## Crystals that contain nickel: calculated density of states near the Fermi level and net spin moment per atom

Using GPAW 26.7.0, we computed the density of states near the Fermi level and net spin moment per atom of 10 crystals that contain nickel at the rSCAN level. The results are listed in the table. The crystal structures used in these calculations had been relaxed beforehand with PBEsol.

```
crystal	DOS within 0.2 eV of the Fermi level (states/eV per atom)	net moment per atom (μB)
Fe2Ni (Cmme)	0.7	1.963
NiO (zinc blende)	0.7	1.000
Ni2Pd (CdI2 type)	1.2	0.621
NiCu (P3m1)	1.0	0.288
VNiSi (half-Heusler)	1.1	0.328
Li2TiNiS4 (P2/m)	0.1	0.245
FeNiPt2 (P4/mmm)	0.6	1.263
FeCoNiPt (Pmmm)	0.5	1.487
FeNi3 (Cu3Au type)	0.6	1.308
CoNiPtRu (Pmmm)	0.6	1.262
```

The density of states near the Fermi level and the net spin moment per atom vary largely independently of one another in the present data.